For this exercise we take 12 films with (11-20) faces and tabulate their work function and density of states near the Fermi level. Every value was calculated with rev-vdW-DF2, using CP2K 2026.2. Before these calculations were made, each structure was relaxed using r2SCAN.

```
crystal          crystal structure    film  work function (eV)  DOS within 0.2 eV of the Fermi level (states/eV per atom)
WMoN2(11-20)                 P-6m2   4.3 Å                 4.6                                                      0.637
TaNbCN(11-20)                 P3m1   7.4 Å                 4.5                                                      0.630
LaHg2(11-20)                P6/mmm   5.0 Å                 3.9                                                      1.337
Si3Ge2C(11-20)                P3m1   5.5 Å                 4.9                                                      0.388
TaNbC(11-20)                  P3m1   6.2 Å                 3.8                                                      0.931
Ta2C(11-20)              CdI2 type   7.7 Å                 3.9                                                      0.616
Hf3N2(11-20)                  R-3m   6.4 Å                 3.4                                                      0.704
Hf2TiCN2(11-20)               P3m1   9.5 Å                 3.5                                                      0.391
LaAlSi2(11-20)               P-3m1   8.3 Å                 3.6                                                      0.391
MoB2(11-20)                 P6/mmm  10.6 Å                 5.5                                                      0.509
Nb2PC(11-20)              P6_3/mmc   4.9 Å                 4.6                                                      0.529
TaWN2(11-20)                 P-6m2   4.3 Å                 4.3                                                      0.808
```

Setting the work function against the density of states near the Fermi level, we find no consistent pattern in these crystals. Looking down the density of states near the Fermi level column, the values run from 0.388 states/eV per atom for Si3Ge2C(11-20) up to 1.337 states/eV per atom for LaHg2(11-20).